Here we have 10 crystals of three elements, and for each of them the shear modulus and formation energy as calculated with PBEsol. The calculations were run in Quantum ESPRESSO.

| crystal | shear modulus (GPa) | formation energy (eV/atom) |
|---|---|---|
| Sc3HfN4 (Pm-3m) | 183.8 | -2.146 |
| Cs4I3Br (Im-3m) | 8.2 | -1.752 |
| Li4AsCl (R-3m) | 15.7 | -0.960 |
| SrFe2P2 (I4/mmm) | 64.8 | -0.900 |
| Zr3NbC4 (Pm-3m) | 187.2 | -0.862 |
| Ta2NbB6 (R-3m) | 222.2 | -0.739 |
| SrFe2As2 (I4/mmm) | 47.4 | -0.566 |
| NbFeSb (half-Heusler) | 87.4 | -0.394 |
| CuAgSn2 (P-3m1) | 30.3 | -0.035 |
| Ti3AlGe (Pm-3m) | 43.2 | 0.247 |

No crystal in the table exceeds Ti3AlGe in formation energy, which reaches 0.247 eV/atom there, and none falls below Sc3HfN4, at -2.146 eV/atom. Between the formation energy and the shear modulus there is no clear relation in this table.